# Density, volume per atom and maximum atomic spin moment in a set of crystals of three elements

Using VASP with r2SCAN, the density, volume per atom and maximum atomic spin moment of 12 crystals of three elements were calculated, and they are listed in the following table. The mean atomic mass was not calculated with the method above. It follows from the chemical formula.

| crystal | structure | density (g/cm³) | volume per atom (Å³) | max. spin moment of an atom (μB) | mean atomic mass (u) |
|---|---|---|---|---|---|
| Al2CuO4 | Imma | 4.59 | 9.4 | 0.7 | 25.9 |
| GeNi2O4 | spinel | 6.06 | 9.9 | 1.7 | 36.3 |
| Nb3VO8 | Cmmm | 5.52 | 11.5 | 2.2 | 38.1 |
| CeVO4 | I4_1/amd | 4.89 | 14.4 | 0.8 | 42.5 |
| TaVO4 | I-4m2 | 6.71 | 12.2 | 1.9 | 49.3 |
| AlCoCu2 | P-3m1 | 7.25 | 12.2 | 2.0 | 53.3 |
| MnInCo2 | Heusler | 8.82 | 13.5 | 3.5 | 71.9 |
| Fe4Co3Pt | Cmmm | 10.20 | 12.1 | 3.1 | 74.4 |
| CoAg2Sn | Heusler | 9.63 | 17.0 | 1.8 | 98.3 |
| MnRuSn4 | I422 | 8.77 | 19.9 | 3.5 | 105.1 |
| BaMnSb2 | I4/mmm | 5.84 | 31.0 | 4.2 | 108.9 |
| CsMnBi | P4/nmm | 6.01 | 36.6 | 4.3 | 132.3 |

The mean atomic mass and the maximum atomic spin moment tend to rise together: a higher mean atomic mass usually goes with a larger maximum atomic spin moment. An exception is CoAg2Sn, whose mean atomic mass of 98.3 u is higher than that of Nb3VO8 (38.1 u), while its maximum atomic spin moment, 1.8 μB, is smaller than that of Nb3VO8, 2.2 μB. The 4 crystals that contain manganese have a mean maximum atomic spin moment of 3.9 μB, while the others have one of 1.8 μB. The largest maximum atomic spin moment belongs to CsMnBi, at 4.3 μB, while Al2CuO4 has the smallest, at 0.7 μB.